We calculated the distance to the site's neighbours, change in volume per atom and substitution energy of 10 point defects in crystals that contain silicon. The method was PBEsol, and the runs were done in VASP 6.6.1.

\begin{tabular}{lrrrrr}
\hline
crystal & crystal structure & defect & mean distance to neighbours (Å) & change in volume (\%) & substitution energy (eV) \\
\hline
ZnSiO3 & R32 & Cd-doped, cell of 40 atoms & 2.098 & 2.02 & 1.589 \\
Ni2MoSi3 & R3m & Ga-doped, cell of 24 atoms & 2.377 & 0.82 & 0.111 \\
ZrBeSi & P6\_3/mmc & Al-doped, cell of 24 atoms & 2.208 & 1.15 & 1.403 \\
Si3Sn3N8 & P-6 & C-doped, cell of 28 atoms & 1.834 & 1.64 & 3.681 \\
TiNiSi2 & P4/mmm & Ta-doped, cell of 32 atoms & 2.646 & 0.77 & 0.944 \\
SiGe3O8 & C2 & Al-doped, cell of 24 atoms & 1.748 & 3.03 & -0.893 \\
HfTi3Be4Si4 & P2/m & Ta-doped, cell of 24 atoms & 2.671 & 0.22 & 0.567 \\
LaRuSi & P4/nmm & Ni-doped, cell of 24 atoms & 2.403 & -1.16 & 0.155 \\
Pd2Si & antifluorite & Ag-doped, cell of 24 atoms & 2.518 & 1.02 & 1.571 \\
Si6Ge7Sn & R3 & C-doped, cell of 42 atoms & 2.046 & -3.04 & 1.192 \\
\hline
\end{tabular}

Now compare the substitution energy with the change in volume per atom. In this table there is no clear relation between them. Each defect is neutral. The energy is for atoms swapped with the pure elements.